**Computed elastic constant C44, minimum optical phonon frequency and Fermi velocity of some crystals of space group P4/mmm that contain molybdenum**

Using the unnamed code, the elastic constant C44, minimum optical phonon frequency and Fermi velocity of 7 crystals of space group P4/mmm that contain molybdenum were calculated with HSE06. The results are set out in the table below.

\begin{tabular}{lrrr}
\hline
crystal & C44 (GPa) & min. optical phonon at Γ (cm⁻¹) & mean Fermi velocity (×10⁵ m/s) \\
\hline
Rh2WMo & 204 & 128.41 & 8.58 \\
AlCu2Mo & 146 & 151.53 & 8.19 \\
NbWMo2 & 98 & 154.24 & 7.94 \\
NbVMo2 & 36 & 199.15 & 7.21 \\
Pt2WMo & 201 & 92.56 & 5.42 \\
Ti2AlMo & 44 & 163.48 & 4.87 \\
InMo3 & 115 & 121.77 & 4.22 \\
\hline
\end{tabular}

- No crystal in the table exceeds Rh2WMo in elastic constant C44, which reaches 204 GPa there, and none falls below NbVMo2, at 36 GPa.
- As a rule, though not always, the crystals whose elastic constant C44 is higher are those whose minimum optical phonon frequency is lower.
- An exception is Rh2WMo: its elastic constant C44 is higher than that of Pt2WMo (204 GPa against 201 GPa), yet its minimum optical phonon frequency is higher (128.41 cm⁻¹ against 92.56 cm⁻¹).
- If we separate the 3 crystals that contain tungsten from the rest, we find a mean elastic constant C44 of 168 GPa for them and of 85 GPa for the others.